The table lists the maximum shift of a host atom and gap between filled and empty levels of 10 zinc interstitials, calculated with r2SCAN in VASP 6.6.1.

```
crystal,crystal structure,defect,max. shift of a host atom (Å),gap between filled and empty levels (eV)
ZnS,wurtzite,"Zn interstitial, cell of 37 atoms",0.13,1.081
Zn2Ni3O8,P6_3mc,"Zn interstitial, cell of 27 atoms",0.25,0.109
CdZnS2,P3m1,"Zn interstitial, cell of 37 atoms",0.13,0.971
ZnCdO2,R3m,"Zn interstitial, cell of 29 atoms",1.92,0.000
InGaZnO4,R3m,"Zn interstitial, cell of 29 atoms",0.75,0.000
MgZnO2,Cm,"Zn interstitial, cell of 37 atoms",0.92,0.747
Zn3SeS2,P3m1,"Zn interstitial, cell of 37 atoms",0.30,1.034
Zn6Te5S,P-4m2,"Zn interstitial, cell of 25 atoms",0.13,0.000
SrZn2P2,P-3m1,"Zn interstitial, cell of 31 atoms",0.12,0.000
ZnCd3Se4,P-43m,"Zn interstitial, cell of 33 atoms",0.16,0.853
```

The 4 crystals that contain sulfur have a mean gap between filled and empty levels of 0.771 eV, the others one of 0.285 eV. The gap between filled and empty levels and the maximum shift of a host atom show no clear relation in this table.